## Density, effective electron mass and minimum direct gap of crystals that contain lanthanum, a worked exercise

Consider the following 13 crystals that contain lanthanum. Their density, effective electron mass and minimum direct gap were calculated using VASP at the PBEsol level, and the results are given in the table.

| crystal | structure | density (g/cm³) | electron mass (mₑ) | minimum direct gap (eV) |
|---|---|---|---|---|
| LaYTa2O8 | P2 | 7.7 | 1.681 | 4.1 |
| LaAl3O6 | P3m1 | 4.5 | 1.509 | 2.5 |
| La4LuSc3O12 | P-1 | 6.5 | 1.355 | 3.8 |
| LaY2ScO6 | P3m1 | 5.7 | 1.320 | 3.8 |
| La2YScO6 | Amm2 | 5.7 | 0.959 | 3.6 |
| LaScS3 | Pnma | 4.2 | 0.848 | 1.6 |
| LaYGa2O6 | I-42m | 6.8 | 0.774 | 3.6 |
| La2AlBiO6 | Fm-3m | 7.5 | 0.713 | 1.2 |
| LaSO | Cmce | 5.5 | 0.632 | 1.9 |
| RbLaSe2 | R-3m | 4.8 | 0.602 | 2.5 |
| RbLaPdO3 | Imm2 | 6.7 | 0.480 | 0.9 |
| LaAuO2 | Pnnm | 9.2 | 0.390 | 2.1 |
| LaYGa2O6 | P3m1 | 6.3 | 0.320 | 1.4 |

Setting the density against the effective electron mass, we find no consistent pattern in these crystals. At one end of the range of densities stands LaAuO2, with 9.2 g/cm³. At the other end is LaScS3, with 4.2 g/cm³.

We cannot tell from such calculations whether every crystal here can be made, and some are known only on paper.